### Table of distance to the site's neighbours, maximum gap near the Fermi level and change in volume per atom for point defects in crystals that contain phosphorus

Calculations with PBE, performed in VASP, provide the distance to the site's neighbours, maximum gap near the Fermi level and change in volume per atom of the 11 point defects in crystals that contain phosphorus tabulated below.

```
crystal	crystal structure	defect	mean distance to neighbours (Å)	max. gap near the Fermi level (eV)	change in volume (%)
Al3Ga3AsP5	P1	Pb-doped, cell of 36 atoms	2.702	1.032	2.6
Ga2In3P5	R3m	Pb-doped, cell of 30 atoms	2.677	0.274	1.9
AlGa3P4	P-43m	8.33% Hg	2.526	1.415	1.3
Al7As5P2	R3m	Mg-doped, cell of 42 atoms	2.557	1.339	0.8
InP	wurtzite	5.56% Ge	2.614	0.308	0.7
AlP	wurtzite	As-doped, cell of 36 atoms	2.452	1.931	0.7
BP	I-4m2	Si-doped, +1.6% biaxial strain in the (001) plane, cell of 32 atoms	2.037	0.816	0.0
GaP	I-4m2	Zn-doped, +1.2% biaxial strain in the (001) plane, cell of 32 atoms	2.382	1.374	-0.2
Al2InAsP2	P3m1	11.1% Cd	2.570	0.707	-0.3
GaInP2	R3m	14.3% Zn	2.424	0.698	-0.5
GaInAsP	R3m	14.3% Zn	2.418	0.230	-2.0
```

Of all crystals listed, Pb-doped Al3Ga3AsP5 shows the largest distance to the site's neighbours (2.702 Å). At the other end of the range stands Si-doped BP, with 2.037 Å. The distance to the site's neighbours and the change in volume per atom show a broad tendency to go together. Crystals with a larger distance to the site's neighbours mostly also have a larger change in volume per atom. A counterexample is provided by Al2InAsP2 with 11.1% Cd and As-doped AlP. The former has the larger distance to the site's neighbours, 2.570 Å as opposed to 2.452 Å, but the smaller change in volume per atom, -0.3 % as opposed to 0.7 %. GaInP2 with 14.3% Zn and Si-doped BP also depart from the tendency. The distance to the site's neighbours of GaInP2 with 14.3% Zn is larger (2.424 Å compared with 2.037 Å), but its change in volume per atom is smaller, at -0.5 % against 0.0 % for Si-doped BP.